## Results of a calculation of density, lattice parameter c, volume per atom and lattice parameter b for crystals of space group P2_1 that contain platinum

The following table gives calculated values of density, lattice parameter c, volume per atom and lattice parameter b for 10 crystals of space group P2_1 that contain platinum. The calculations were carried out in VASP 6.6.1 at the r2SCAN level.

```
crystal    density (g/cm³)  c (Å)  volume per atom (Å³)  b (Å)
Pt4Si3Ge              12.6   7.30                  15.5   5.98
MgAlPt2               12.0   4.99                  15.2   4.96
PtRuSiGe              11.7   4.90                  14.1   4.81
Pt2PN3                11.7   5.10                  11.0   5.09
Pt2BiN3               11.5   6.42                  15.5   5.86
Pt2AsN3               11.0   5.88                  12.7   5.08
CoPtSiGe              10.9   5.01                  13.5   4.52
Pt2SbN3               10.3   6.08                  14.8   5.07
CoPtSi2               10.3   4.77                  12.5   4.64
Pt2Sb2PCl              9.3   6.42                  20.8   6.20
```

The calculated lattice parameter c reaches its largest value for Pt4Si3Ge, namely 7.30 Å, and its smallest for CoPtSi2, namely 4.77 Å. The lattice parameter c and the lattice parameter b broadly rise together: crystals whose lattice parameter c is larger usually also have a larger lattice parameter b.

Not all crystals follow the trend, as CoPtSiGe and PtRuSiGe show. The lattice parameter c is larger for CoPtSiGe (5.01 Å versus 4.90 Å), but the lattice parameter b of CoPtSiGe, 4.52 Å, is smaller than that of PtRuSiGe, 4.81 Å. Another exception is found when Pt2SbN3 is compared with Pt2PN3. With 6.08 Å against 5.10 Å, Pt2SbN3 has the larger lattice parameter c of the two, yet its lattice parameter b is smaller, namely 5.07 Å as opposed to 5.09 Å for Pt2PN3. In Pt2PN3 5.10 Å, Pt2AsN3 5.88 Å, Pt2SbN3 6.08 Å, Pt2BiN3 6.42 Å, where only one element changes from one member of its group to the next, the lattice parameter c becomes larger step by step.